# Calculated band gaps of crystals that contain oxygen

We used SIESTA with PW91 to calculate the band gaps of 11 crystals that contain oxygen. The table shows the values. Structural relaxation had been done with PBE before these calculations. The column for mean atomic mass is derived from the formula alone.

\begin{tabular}{lrrr}
\hline
crystal & structure & mean atomic mass (u) & band gap (eV) \\
\hline
CaSc2Si2O8 & P-3c1 & 24 & 4.822 \\
SrZrO3 & cubic perovskite & 45 & 3.212 \\
Ba2SrIrO6 & Fm-3m & 65 & 0.000 \\
Sr2NbSnO6 & P4/m & 48 & 0.000 \\
TiTaO4 & I-4m2 & 49 & 0.000 \\
Zn2As2O7 & C2/m & 36 & 1.795 \\
BaSc2Si2O8 & P-3c1 & 32 & 4.630 \\
HfTiO4 & P-4m2 & 48 & 2.361 \\
La4Ti3O12 & R-3 & 47 & 3.011 \\
Ti2N2O & Cmc2\_1 & 28 & 2.051 \\
Li2HfWO6 & R3 & 47 & 3.000 \\
\hline
\end{tabular}

Crystals with a higher mean atomic mass mostly have a smaller band gap. For SrZrO3 and Ti2N2O the order is not as expected. SrZrO3 has a higher mean atomic mass (45 u against 28 u) and a larger band gap (3.212 eV against 2.051 eV). Crystals that contain strontium (3 of them) have a mean band gap of 1.071 eV, compared with 2.709 eV for the others.

Measured band gaps are usually larger than those calculated with PW91.